Sheets that contain zinc: band gap and layer spacing

Each of the 8 sheets that contain zinc in the table was calculated with r2SCAN+D3(BJ) using the unnamed plane-wave code, and the columns give their band gap and layer spacing.

| crystal | form | band gap (eV) | layer spacing (Å) |
|---|---|---|---|
| Zn2In2S5 | 2 layers | 0.000 | 15.2880 |
| ZnIn2S4 | 2 layers | 0.000 | 12.4206 |
| ZnGa2S4 | 2 layers | 1.670 | 12.1318 |
| ZnSnSe2 | 2 layers | 0.640 | 8.0217 |
| ZnI2 | 2 layers | 3.115 | 6.3045 |
| ZnSn2O3 | 2 layers | 1.872 | 4.7697 |
| ZnSn3O4 | 3 layers | 1.491 | 4.6404 |
| ZnH2O2 | 4 layers | 3.004 | 4.5405 |

If the crystals are compared in pairs, the one with the larger layer spacing mostly has the smaller band gap. An exception is found in ZnI2 and ZnSn3O4, where the crystal with the larger layer spacing, ZnI2 (6.3045 Å against 4.6404 Å), has the larger band gap, 3.115 eV against 1.491 eV. The layer spacing ranges from 4.5405 Å for ZnH2O2 to 15.2880 Å for Zn2In2S5.